For 11 crystals that contain selenium, the densities of states near the Fermi level were calculated with LDA, using SIESTA, and are listed in the table. The crystal structures had been relaxed with PBE+D3(BJ) before these calculations. The mean atomic mass in the table follows from the chemical formula alone.

```
crystal             mean atomic mass (u)  DOS within 0.2 eV of the Fermi level (states/eV per atom)
TiSeS (P3m1)                       52.97                                                      0.269
ZrTi2Se5S (P3m1)                   68.21                                                      0.245
NbMoSe2S2 (P3m1)                   68.49                                                      0.478
TiTaSe2S2 (C2/m)                   75.15                                                      0.426
VReSe2S2 (P3m1)                    76.54                                                      0.777
TiMoSe4 (P-6m2)                    76.62                                                      0.247
GaSbTeSe2 (Cm)                     95.41                                                      0.174
PtSnSe4 (C2/m)                    104.95                                                      0.149
PtSnSe4 (P-3m1)                   104.95                                                      0.171
TaSe2 (R3m)                       112.96                                                      0.807
Ga2Hg2TeSe3 (P3m1)                113.14                                                      0.452
```

The density of states near the Fermi level does not follow the mean atomic mass in any clear way across this set. The density of states near the Fermi level is highest for TaSe2 and lowest for PtSnSe4 (C2/m), with values of 0.807 states/eV per atom and 0.149 states/eV per atom.